The band gap and effective hole mass of the 6 crystals that contain boron in the following table are calculated values, obtained with optB88-vdW as implemented in CP2K. The geometries were taken from an earlier relaxation with PBE.

\begin{tabular}{lrrr}
\hline
crystal & structure & band gap (eV) & hole mass (mₑ) \\
\hline
GaInBN3 & P3m1 & 0.8 & 0.4 \\
AlGaBN3 & P3m1 & 3.1 & 0.6 \\
Al2GaB2N5 & R3m & 3.1 & 0.7 \\
ScGaBN3 & P3m1 & 2.3 & 0.6 \\
AlGaB2N4 & P3m1 & 3.7 & 0.8 \\
InBN2 & R3m & 0.8 & 0.3 \\
\hline
\end{tabular}

Averaged over the 3 entries that contain aluminium, the band gap is 3.3 eV, compared with 1.3 eV for the rest. In general, a larger band gap goes along with a larger effective hole mass in this set.